### Volume per atom and density for a set of crystals that contain lead

In this exercise we work with 12 crystals that contain lead, whose volume per atom and density were computed at the PBE level in VASP. The mean atomic mass is not a calculated result: it follows directly from the formula.

| crystal | structure | volume per atom (Å³) | density (g/cm³) | mean atomic mass (u) |
|---|---|---|---|---|
| TaPb2 | I4/mmm | 23.6 | 14.0 | 198.4 |
| MoPb3 | Cu3Au type | 25.7 | 11.6 | 179.4 |
| CdPb2 | P6/mmm | 31.0 | 9.4 | 175.6 |
| PbTe | rock salt | 35.4 | 7.9 | 167.4 |
| NdPbI4 | F-43m | 37.7 | 6.3 | 143.2 |
| Hf5PbO2 | Cmmm | 25.4 | 9.2 | 141.5 |
| InPbN | P4/nmm | 21.9 | 8.5 | 112.0 |
| PbB | P4/nmm | 19.8 | 9.1 | 109.0 |
| SrPb2N2 | P-3m1 | 21.5 | 8.2 | 106.0 |
| Y2Be2Pb | P4/mmm | 22.9 | 5.9 | 80.6 |
| PbO2 | fluorite | 13.2 | 10.0 | 79.7 |
| PbO3 | Fm-3m | 11.1 | 9.6 | 63.8 |

Next, set volume per atom against mean atomic mass. On the whole, the crystals with a larger volume per atom are those with a higher mean atomic mass. Against the tendency, NdPbI4 combines a larger volume per atom than TaPb2 (37.7 Å³ against 23.6 Å³) with a mean atomic mass that is lower (143.2 u against 198.4 u).